For 17 films that contain titanium, we calculated the work function and density of states near the Fermi level with r2SCAN+rVV10 as implemented in VASP 6.6.1. Before these calculations, the structures were relaxed with PBEsol, which is a different method.

| crystal | crystal structure | film | work function (eV) | DOS within 0.2 eV of the Fermi level (states/eV per atom) |
|---|---|---|---|---|
| ZrTi2WC4(11-20) | R-3m | 7.8 Å | 3.89 | 0.302 |
| TiTaO4(010) | Cmmm | 10.1 Å | 4.20 | 0.347 |
| Ti2NbN3(001) | I4/mmm | 19.2 Å | 3.15 | 0.417 |
| HfTi4N5(001) | Immm | 15.1 Å | 3.03 | 0.441 |
| TiNbSi4(010) | P2_1/m | 5.4 Å | 4.63 | 0.452 |
| ZrTiSi2Ge2(110) | F222 | 6.5 Å | 4.39 | 0.455 |
| TiGe2(010) | Fddd | 10.7 Å | 4.73 | 0.464 |
| TiRu(110) | – | 9 Å, Ti at the surface | 4.73 | 0.607 |
| TiAl5AgW2(010) | Fmm2 | 20.2 Å | 4.52 | 0.639 |
| Ti2Mo2CN(100) | I-4m2 | 8.4 Å | 3.99 | 0.669 |
| TiMoC(11-20) | P3m1 | 7.5 Å | 3.62 | 0.724 |
| TiAlCoCu(110) | P4mm | 4.0 Å | 4.42 | 0.782 |
| HfTiGe2(010) | Amm2 | 5.7 Å | 4.16 | 0.800 |
| Ti2N(001) | rutile | 7.5 Å | 3.26 | 0.836 |
| TiNi(010) | P2_1/m | 6.0 Å | 4.35 | 1.172 |
| TiW(010) | Cmmm | 11.3 Å | 4.86 | 1.319 |
| Ti3Sn(001) | Cmcm | 4.7 Å | 4.35 | 1.766 |

Across the table, the work function spans from 3.03 eV for HfTi4N5(001) up to 4.86 eV for TiW(010). The work function does not follow the density of states near the Fermi level in any clear way here. Averaged over the 4 crystals that contain nitrogen, the work function is 3.36 eV, against 4.37 eV for the rest.